**Computed values of density and lattice parameter a for crystals with the half-Heusler structure**

The following table holds calculated density and lattice parameter a for 11 crystals with the half-Heusler structure. The calculations used PET-OMat-S and were run in UPET 0.3.1.

| crystal | density (g/cm³) | a (Å) |
|---|---|---|
| VFeSi | 5.50 | 5.46 |
| ZrPtSn | 10.21 | 6.41 |
| LiCdN | 5.65 | 5.39 |
| HfCoSb | 9.53 | 6.30 |
| PdWSi | 10.27 | 5.90 |
| PbHF | 7.33 | 5.91 |
| LuPdBi | 11.04 | 6.66 |
| HfAlAu | 10.78 | 6.28 |
| CePtBi | 11.17 | 6.86 |
| GdPtBi | 11.92 | 6.79 |
| ScZnSb | 5.62 | 6.50 |

- The lattice parameter a and the density mostly rise together: crystals with a larger lattice parameter a usually show a higher density.
- ScZnSb and PdWSi go against this tendency: ScZnSb has the larger lattice parameter a of the two (6.50 Å against 5.90 Å), yet its density, 5.62 g/cm³, is lower than that of PdWSi, 10.27 g/cm³.
- The 3 crystals that contain bismuth have a mean density of 11.38 g/cm³, the others one of 8.11 g/cm³.
- For PdWSi and PbHF, the lattice parameter a is almost the same (5.90 Å and 5.91 Å), while the density is 10.27 g/cm³ for the first and 7.33 g/cm³ for the second.
- No crystal here exceeds GdPtBi in density, and none falls below VFeSi.